### Table of band gaps for crystals of three elements

Calculations with HSE03 in VASP gave the band gaps of 9 crystals of three elements. The table shows the results. These calculations start from structures relaxed beforehand with PBE. The mean atomic mass is not a calculated result. It follows from the formula.

| crystal | structure | mean atomic mass (u) | band gap (eV) |
|---|---|---|---|
| HgCdTe2 | P3m1 | 142 | 0.291 |
| Ta3NbP4 | C2 | 95 | 0.000 |
| Cd3TeS2 | I-4m2 | 88 | 1.171 |
| Li2CrTe2 | P-4m2 | 64 | 0.000 |
| InCuO2 | P6_3/mmc | 53 | 1.228 |
| TiSnO4 | P2_1/c | 38 | 3.060 |
| AlInO3 | R3c | 38 | 3.591 |
| Rb2TiF6 | P-3m1 | 37 | 6.641 |
| SnSiO4 | P6_3mc | 35 | 4.337 |

Among these crystals, 3 contain tellurium. Their mean band gap is 0.487 eV. For the rest it is 3.143 eV. There is an inverse trend between the mean atomic mass and the band gap. Crystals with a higher mean atomic mass mostly show a smaller band gap. An exception is HgCdTe2. Its mean atomic mass of 142 u is higher than the 64 u of Li2CrTe2. Its band gap of 0.291 eV is larger than the 0.000 eV of Li2CrTe2.